# Calculated ionisation energy, minimum direct gap and electron affinity for films with (001) faces

For 17 films with (001) faces, ionisation energy, minimum direct gap and electron affinity were calculated with SCAN, using VASP 6.6.1. The table gives the results. Structures come from an earlier relaxation with PBE.

| crystal | crystal structure | film | ionisation energy (eV) | minimum direct gap (eV) | electron affinity (eV) |
|---|---|---|---|---|---|
| GeO2(001) | P4_12_12 | 9.1 Å | 8.46 | 2.227 | 6.24 |
| SiO2(001) | P4_12_12 | 8.9 Å | 8.51 | 4.021 | 4.51 |
| TiO2(001) | Pbcn | 7.4 Å | 6.98 | 2.475 | 4.50 |
| SiGeO4(001) | P2_1/c | 9.4 Å | 7.55 | 3.152 | 4.40 |
| ZnAs(001) | Pbca | 11.5 Å | 4.91 | 0.994 | 4.11 |
| Si5Te2O8(001) | – | 9 Å, Te at the surface | 5.90 | 1.938 | 4.05 |
| SnTe(001) | rock salt | 16.0 Å | 4.21 | 0.327 | 3.88 |
| KSbSe2(001) | P2/c | 18.8 Å | 5.09 | 1.217 | 3.88 |
| Si(001) | diamond | 12.3 Å, H-capped | 5.22 | 1.388 | 3.83 |
| PbSe(001) | rock salt | 15.5 Å | 4.76 | 0.966 | 3.79 |
| CaWO4(001) | I4_1/a | 8.6 Å | 7.99 | 4.328 | 3.67 |
| PbS(001) | rock salt | 15.0 Å | 4.62 | 1.081 | 3.55 |
| TlI(001) | rock salt | 14.2 Å | 5.67 | 2.795 | 2.88 |
| ZrHfO4(001) | P2_1/c | 10.8 Å | 6.85 | 4.027 | 2.82 |
| ZrO2(001) | I4_1/amd | 13.5 Å | 6.19 | 3.700 | 2.61 |
| Hf2Ge3O10(001) | – | 7 Å, Hf at the surface | 4.11 | 1.876 | 2.24 |
| MgO(001) | rock salt | 17.0 Å | 5.51 | 4.223 | 1.29 |

Mostly, the ionisation energy is higher in crystals whose minimum direct gap is larger. Against the trend, MgO(001) has a larger minimum direct gap than GeO2(001), 4.223 eV against 2.227 eV, and an ionisation energy that is lower, 5.51 eV against 8.46 eV. CaWO4(001) has the largest minimum direct gap in the table, 4.328 eV. SnTe(001) has the smallest, 0.327 eV. Averaged over the 10 crystals that contain oxygen, the minimum direct gap comes to 3.197 eV. Over the others it comes to 1.253 eV.